Calculated volume per atom and density of states near the Fermi level of crystals of space group C2/m

For 9 crystals of space group C2/m, I calculated the volume per atom and density of states near the Fermi level with PBE+D3(BJ), using Quantum ESPRESSO. The values are collected below.

```
crystal,volume per atom (Å³),DOS within 0.2 eV of the Fermi level (states/eV per atom)
Li2N3,8.77,0.1
Li2C3,9.13,0.1
BaBiO3,16.76,0.0
ZnSe3N,19.38,0.2
CuCl2,21.32,0.4
ZnTe3N,23.51,0.5
CdTe3N,24.48,0.5
Bi4P3Cl3,25.03,0.3
LaCI,27.79,0.3
```

Crystals with a larger volume per atom tend to have a higher density of states near the Fermi level as well, although the trend is not strict. This does not hold for LaCI and ZnTe3N. Although the volume per atom of LaCI is larger (27.79 Å³ compared with 23.51 Å³), its density of states near the Fermi level is lower (0.3 states/eV per atom compared with 0.5 states/eV per atom).